### Crystals of space group P4/mmm compared by elastic constant C44, density and Poisson's ratio

PET-OMAD-S calculations in UPET gave the elastic constant C44, density and Poisson's ratio listed here for 9 crystals of space group P4/mmm.

\begin{tabular}{lrrr}
\hline
crystal & C44 (GPa) & density (g/cm³) & Poisson's ratio \\
\hline
TaNbB2 & 134 & 10.23 & 0.22 \\
Ti2TaRu3 & 90 & 11.01 & 0.32 \\
Ta2NbRu3 & 68 & 13.48 & 0.37 \\
GaPt6As & 56 & 18.17 & 0.39 \\
Cd3SnS4 & 25 & 5.89 & 0.31 \\
SrMgSe2 & 23 & 4.36 & 0.26 \\
HgSnTeSe & 15 & 8.17 & 0.33 \\
NaSc2HgTe4 & 14 & 6.47 & 0.32 \\
CuSe3 & 2 & 5.75 & 0.34 \\
\hline
\end{tabular}

In most pairs of crystals, the one with the higher density also has the higher elastic constant C44. GaPt6As goes against this: its density is higher than that of TaNbB2 (18.17 g/cm³ against 10.23 g/cm³), yet its elastic constant C44 is lower (56 GPa against 134 GPa). HgSnTeSe is another exception: its density is higher than that of Cd3SnS4 (8.17 g/cm³ against 5.89 g/cm³), yet its elastic constant C44 of 15 GPa is lower than the 25 GPa of Cd3SnS4. The 3 crystals that contain selenium have a mean density of 6.09 g/cm³, the others one of 10.88 g/cm³.